# Films with (110) faces: minimum direct gap and ionisation energy

For 6 films with (110) faces, I calculated the minimum direct gap and ionisation energy with PBEsol, using SIESTA. The values are collected below. The geometries used here come from an earlier relaxation with HSE06.

| crystal | crystal structure | film | minimum direct gap (eV) | ionisation energy (eV) |
|---|---|---|---|---|
| Mg3BN3(110) | P4/mmm | 10.9 Å | 0.9 | 3.7 |
| AlWO4(110) | C2/m | 14.5 Å | 0.8 | 5.3 |
| Cu2SiS3(110) | Cmc2_1 | 10.9 Å | 1.8 | 5.4 |
| HfCu2Se3(110) | C2/m | 11.2 Å | 1.0 | 5.4 |
| ZnCN2(110) | I-42d | 15.5 Å | 3.6 | 6.0 |
| MgZnSe2(110) | I-42d | 4.1 Å | 3.1 | 6.3 |

At the upper end of the ionisation energy values is MgZnSe2(110) with 6.3 eV. At the lower end is Mg3BN3(110) with 3.7 eV. The minimum direct gap and the ionisation energy broadly rise together. Crystals with a larger minimum direct gap mostly also have a higher ionisation energy. This does not hold for Mg3BN3(110) and AlWO4(110). Although the minimum direct gap of Mg3BN3(110) is larger (0.9 eV compared with 0.8 eV), its ionisation energy is lower (3.7 eV compared with 5.3 eV).